Below are the volume per atom, density and formation energy of 14 crystals of space group P6_3/mmc. Each value was computed with PBE in VASP.

```
crystal   volume per atom (Å³)  density (g/cm³)  formation energy (eV/atom)
SrTiTe3                   31.1            5.526                      −0.933
Rh3Ru                     14.0           12.165                       0.038
Mn2Mo                     12.4            9.218                      −0.084
HfPd3                     16.1           12.831                      −0.871
Ta2Al3C4                  11.3            8.018                      −0.308
Rh3Mo                     14.3           11.755                      −0.258
NbCo3                     11.9            9.372                      −0.188
ZrN                       14.2            6.144                      −1.609
Ti3AlSi2                  17.3            3.619                      −0.285
Rb3Bi                     53.7            3.598                      −0.345
BaNaPdH3                  16.6            4.499                      −0.410
CsTiCl3                   28.6            3.334                      −1.727
LiNbS2                    15.9            4.285                      −1.338
Na2Se                     23.3            2.968                      −0.981
```

With some exceptions, the crystals with larger volumes per atom are those with lower densities. HfPd3 and Ta2Al3C4 run against this tendency. Although the volume per atom of HfPd3 is larger, 16.1 Å³ as against 11.3 Å³, its density (12.831 g/cm³) is higher than that of Ta2Al3C4 (8.018 g/cm³). Compared with Ta2Al3C4, HfPd3 has more volume per atom and nevertheless a higher density. This is explained by the mean atomic mass, which is 124.4 u for HfPd3 and 54.5 u for Ta2Al3C4. In the ratio of mass to volume, the mass difference dominates. Of the crystals listed, Rb3Bi has the largest volume per atom, 53.7 Å³, and Ta2Al3C4 has the smallest, 11.3 Å³.